**Layer spacing and band gap of sheets that contain selenium**

We calculate the layer spacing and band gap of 8 sheets that contain selenium with r2SCAN+rVV10, using VASP, and collect the results below.

```
crystal                                 form  layer spacing (Å)  band gap (eV)
Sn2SeS3                             2 layers             6.0791           1.33
Sb4Te2Se3S                          2 layers             9.8846           0.40
PtSe2       turned 180°, Se over a deeper Se             5.6010           0.82
GeBi2Se4                            2 layers            13.4645           0.00
MoSe2                               5 layers             6.5503           1.05
BiSbTe2Se            turned 180°, Te over Te            11.1871           0.78
ZrSeS                 turned 180°, S over Se             6.6512           0.91
WSe2                                3 layers             6.6025           1.37
```

At 1.37 eV, the band gap of WSe2 is the largest in the set. GeBi2Se4 has the smallest, 0.00 eV. In general, where the layer spacing is larger, the band gap is smaller. WSe2 and PtSe2 go the other way. WSe2 has the larger layer spacing, 6.6025 Å against 5.6010 Å, and still its band gap is larger, 1.37 eV against 0.82 eV.